The table gives the entropy at 298 K and longitudinal speed of sound calculated for 8 crystals of space group P-43m. The calculations were performed with VASP at the PBE level.

```
crystal  entropy at 298 K (J/(K·mol of atoms))  longitudinal speed of sound (km/s)
Al3BN4                                    9.11                                11.3
SiC7                                      4.41                                15.2
Si3C5                                     7.44                                12.8
Si7Ge                                    21.02                                 7.9
Al4Sb3P                                  30.51                                 5.1
Al4SbP3                                  24.41                                 6.6
AlB3N4                                    5.69                                13.6
Si7C                                     17.74                                 9.1
```

The lowest longitudinal speed of sound is obtained for Al4Sb3P, with 5.1 km/s, and the highest for SiC7, with 15.2 km/s. The sequence obtained by sorting on the entropy at 298 K is the exact reverse of that obtained by sorting on the longitudinal speed of sound. When the crystals are grouped, the 3 that contain carbon show a mean longitudinal speed of sound of 12.4 km/s, while the remainder show 8.9 km/s.